**Oxygen interstitials in crystals that contain nitrogen: maximum shift of a host atom and defect formation energy**

The following table gives calculated values of maximum shift of a host atom and defect formation energy for 10 oxygen interstitials in crystals that contain nitrogen. All values were obtained with MACE-MPA-0 in MACE 0.3.16.

\begin{tabular}{lrrrr}
\hline
crystal & crystal structure & defect & max. shift of a host atom (Å) & defect formation energy (eV) \\
\hline
Ta2N & P-31m & O interstitial, cell of 28 atoms & 0.105 & -2.303 \\
Zr5HfN6 & P2/m & O interstitial, cell of 25 atoms & 0.298 & -0.377 \\
ZrN & rock salt & O interstitial, cell of 33 atoms & 0.274 & -0.274 \\
HfNb3N4 & P-6m2 & O interstitial, cell of 33 atoms & 0.235 & 0.373 \\
TaN & WC type & O interstitial, cell of 37 atoms & 0.136 & 0.535 \\
ZrNbCN & P4/mmm & O interstitial, cell of 33 atoms & 0.268 & 0.613 \\
SiGe3N4O2 & P1 & O interstitial, cell of 31 atoms & 0.539 & 0.684 \\
ScGaN2 & R-3m & O interstitial, cell of 29 atoms & 0.675 & 0.812 \\
Al5GaN6 & P3m1 & O interstitial, cell of 49 atoms & 0.544 & 1.255 \\
GaAl3N4 & R-3m & O interstitial, cell of 33 atoms & 0.689 & 2.032 \\
\hline
\end{tabular}

- Of the crystals listed, the O interstitial in GaAl3N4 has the highest defect formation energy, at 2.032 eV, and the O interstitial in Ta2N the lowest defect formation energy, at -2.303 eV.
- The table shows a broad tendency for the defect formation energy to follow the maximum shift of a host atom: where the maximum shift of a host atom is larger, the defect formation energy is usually higher too.
- The O interstitial in Zr5HfN6 departs from this tendency. Its maximum shift of a host atom is larger than that of the O interstitial in TaN (0.298 Å against 0.136 Å), yet its defect formation energy is lower (-0.377 eV against 0.535 eV).
- Separating out the 3 crystals that contain gallium gives a mean defect formation energy of 1.366 eV for this group and -0.107 eV for the others.